## Calculated density of states near the Fermi level and formation energy: crystals that contain aluminium

Calculated density of states near the Fermi level and formation energy of 16 crystals that contain aluminium are given below. Method: PBEsol. Program: VASP. Mean atomic mass: from the formula, not from the calculations.

| crystal | DOS within 0.2 eV of the Fermi level (states/eV per atom) | mean atomic mass (u) | formation energy (eV/atom) |
|---|---|---|---|
| Al3Ni4 (I4/mmm) | 0.617 | 45.10 | -0.42 |
| ZrAlC2 (P4/mmm) | 0.597 | 35.56 | -0.01 |
| Ti2TaAl2W3 (C2) | 1.112 | 110.27 | -0.13 |
| Al4Ni (I4/mmm) | 0.346 | 33.32 | -0.27 |
| AlGa2C2 (I4/mmm) | 0.333 | 38.09 | 0.79 |
| AlNiRuW (F-43m) | 0.737 | 92.65 | 0.05 |
| Al3Co2 (C2/m) | 0.537 | 39.76 | -0.38 |
| VAlGe (Fdd2) | 0.426 | 50.18 | -0.30 |
| Al3Cu (P-6m2) | 0.340 | 36.12 | -0.02 |
| Al5AsP2N2 (I-4m2) | 0.062 | 29.98 | -0.64 |
| TiNbAl6 (P4/mmm) | 0.293 | 37.83 | -0.42 |
| TiAl6Mo (P4/mmm) | 0.350 | 38.21 | -0.36 |
| AlP (P6_3/mmc) | 0.168 | 28.98 | -0.32 |
| KNa3Al2In2 (P-4m2) | 0.198 | 48.96 | 0.05 |
| Al2Ga2AsN3 (Cm) | 0.086 | 38.79 | -0.58 |
| TiNbAl2Ru4 (Pmm2) | 0.710 | 74.88 | -0.39 |

As a tendency, density of states near the Fermi level is higher in crystals whose mean atomic mass is higher. One exception: KNa3Al2In2, with mean atomic mass 48.96 u, has a density of states near the Fermi level of 0.198 states/eV per atom, while ZrAlC2, with mean atomic mass 35.56 u, has 0.597 states/eV per atom. So KNa3Al2In2 has the higher mean atomic mass but its density of states near the Fermi level is lower. The density of states near the Fermi level of Ti2TaAl2W3, 1.112 states/eV per atom, is the highest in the table. That of Al5AsP2N2, 0.062 states/eV per atom, is the lowest.